# Computed data for crystals of three elements: volume per atom and band gap

The table lists the calculated volume per atom and band gap of 11 crystals of three elements, obtained with PBE in SIESTA.

| crystal | structure | volume per atom (Å³) | band gap (eV) |
|---|---|---|---|
| ScPdSb | half-Heusler | 21.829 | 0.26 |
| CsPbBr3 | I4/mcm | 41.689 | 1.93 |
| CoNi3Si8 | C2/m | 13.329 | 0.00 |
| TiTaN2 | P-6m2 | 10.276 | 0.00 |
| Cs3RbCl4 | P4/mmm | 33.968 | 5.25 |
| Cs4I3Br | Im-3m | 45.854 | 3.97 |
| YInN2 | P4/mmm | 14.229 | 0.00 |
| Al3BAs4 | R3m | 21.452 | 0.39 |
| Li3InB | Pm-3m | 16.646 | 0.00 |
| ZrPtSi | half-Heusler | 19.225 | 1.35 |
| SrGa2Sn2 | Imm2 | 27.924 | 0.00 |

Crystals with a larger band gap tend to have a larger volume per atom. Against this tendency, ZrPtSi has a larger band gap than SrGa2Sn2 (1.35 eV and 0.00 eV) and still a smaller volume per atom (19.225 Å³ and 27.924 Å³). Averaged over the 3 crystals that contain caesium, the band gap is 3.72 eV. The remaining crystals average 0.25 eV.